Table of ionisation energy and electron affinity for films with (110) faces

This table lists the ionisation energy and electron affinity of 8 films with (110) faces, which I calculated with PBE+D3(BJ) in GPAW. I took the crystal structures as relaxed with LDA and did not relax them again.

| crystal | crystal structure | film | ionisation energy (eV) | electron affinity (eV) |
|---|---|---|---|---|
| GaSb(110) | zinc blende | 8.6 Å | 4.5 | 3.9 |
| ZnSnP2(110) | I-42d | 7.9 Å | 5.1 | 4.5 |
| Mg3Cd2O5(110) | – | 8 Å, Cd at the surface | 5.3 | 4.3 |
| MgO(110) | – | 8 Å, Mg at the surface | 5.4 | 2.6 |
| BeSe(110) | zinc blende | 9.0 Å | 5.9 | 1.7 |
| Si2N2O(110) | Cmc2_1 | 18.7 Å | 6.5 | 2.7 |
| SiS2(110) | I-42d | 5.7 Å | 6.6 | 4.5 |
| SiO2(110) | C222_1 | 12.9 Å | 6.8 | 4.4 |

In this table SiO2(110) reaches the highest ionisation energy, 6.8 eV, while GaSb(110) has the lowest ionisation energy, 4.5 eV. In this table I see no clear relation between the ionisation energy and the electron affinity. The mean ionisation energy comes to 6.6 eV over the 3 crystals that contain silicon, and to 5.2 eV over all others.